### Data set of work function, mean nearest-neighbour distance and surface energy for films with (110) faces

Here you will find calculated values of the work function, mean nearest-neighbour distance and surface energy for 10 films with (110) faces. The calculations were done with LDA in the unnamed plane-wave code.

```
crystal	crystal structure	film	work function (eV)	mean nearest-neighbour distance (Å)	surface energy (J/m²)
Ti2Ag(110)	I4/mmm	8.1 Å	4.14	2.71	2.2
Ni3Sn2Sb2(110)	C2/m	11.3 Å	4.59	2.49	1.1
Al2CoNi(110)	P4/mmm	5.9 Å	5.02	2.39	2.2
Ta2Nb4C3(110)	C2/m	11.9 Å	3.89	2.12	3.4
NiCu2(110)	fluorite	5.6 Å	5.23	2.27	1.7
ThS(110)	rock salt	6.0 Å	3.31	2.76	1.5
WB(110)	I4_1/amd	4.4 Å	4.98	2.02	2.9
PbS(110)	rock salt	18.8 Å	4.45	2.82	0.6
FeSi(110)	CsCl type	5.8 Å	5.22	2.32	2.3
RuSi(110)	CsCl type	8.2 Å	5.19	2.45	2.0
```

There is a tendency, with some exceptions, for the mean nearest-neighbour distance to be smaller in crystals where the surface energy is higher. Ti2Ag(110) and NiCu2(110) go against this tendency. The surface energy of Ti2Ag(110) (2.2 J/m²) is higher than that of NiCu2(110) (1.7 J/m²), yet its mean nearest-neighbour distance (2.71 Å) is larger than the mean nearest-neighbour distance of NiCu2(110) (2.27 Å). The mean nearest-neighbour distance ranges from 2.02 Å for WB(110) to 2.82 Å for PbS(110).